### Maximum shift of a host atom and defect formation energy for a set of fluorine interstitials

The following table gathers 10 fluorine interstitials, together with their maximum shift of a host atom and defect formation energy as calculated at the PBE level in the unnamed plane-wave code.

```
crystal     crystal structure                            defect  max. shift of a host atom (Å)  defect formation energy (eV)
Ba2TiPbO6                P4mm  F interstitial, cell of 31 atoms                          1.961                        -0.652
MgZn3O4                 Pm-3m  F interstitial, cell of 33 atoms                          1.820                         1.422
CsRbNi2Cl6              P-6m2  F interstitial, cell of 31 atoms                          1.552                        -0.762
MnCO3                    R-3c  F interstitial, cell of 41 atoms                          1.432                        -0.787
Ca3PbF8                P4/mmm  F interstitial, cell of 25 atoms                          1.403                        -0.316
Rb2IrF6                 P-3m1  F interstitial, cell of 28 atoms                          0.816                        -0.652
AlAgSb4O12               P2/m  F interstitial, cell of 37 atoms                          0.779                        -0.516
Si2GeO6                    C2  F interstitial, cell of 37 atoms                          0.569                         0.506
B3BiO6                     C2  F interstitial, cell of 31 atoms                          0.376                        -0.616
Si4Ge5Sn                I-4m2  F interstitial, cell of 31 atoms                          0.071                        -1.795
```

A plot of the maximum shift of a host atom against the defect formation energy would show the points scattered without a clear trend. Of all the crystals here, the F interstitial in Ba2TiPbO6 has the largest maximum shift of a host atom (1.961 Å), while the F interstitial in Si4Ge5Sn has the smallest (0.071 Å).

The defect energies are for neutral defects, with atoms exchanged with the pure elements.